**Computed maximum zone-centre phonon frequency without LO shift, density and minimum optical phonon frequency of crystals of two elements**

For 10 crystals of two elements, the table gives the maximum zone-centre phonon frequency without LO shift, density and minimum optical phonon frequency that the unnamed code yields at the HSE06 level.

| crystal | max. phonon at Γ, no LO shift (cm⁻¹) | density (g/cm³) | min. optical phonon at Γ (cm⁻¹) |
|---|---|---|---|
| BN (wurtzite) | 1156 | 3.534 | 487.9 |
| HfSe (WC type) | 221 | 11.131 | 217.0 |
| NbGe2 (I4/mmm) | 221 | 8.203 | 161.3 |
| NiSn (NiAs type) | 264 | 8.721 | 134.3 |
| Sc3N2 (R-3m) | 538 | 3.821 | 131.9 |
| Ta2Mo3 (I4/mmm) | 276 | 13.246 | 84.1 |
| Ga2Te5 (I4/m) | 237 | 5.655 | 64.2 |
| Sc2Se3 (C2/m) | 307 | 4.466 | 62.9 |
| TiS2 (rutile) | 413 | 3.191 | −73.4 |
| IrSe2 (rutile) | 289 | 9.539 | −94.6 |

A higher density tends to go with a lower maximum zone-centre phonon frequency without LO shift in this set. One exception involves Ta2Mo3 and NbGe2. The density of Ta2Mo3 is higher (13.246 g/cm³ against 8.203 g/cm³), but its maximum zone-centre phonon frequency without LO shift is higher (276 cm⁻¹ against 221 cm⁻¹). The phonon table uses negative numbers for imaginary frequencies. Each of these signals that the structure, as given, is not stable in this form.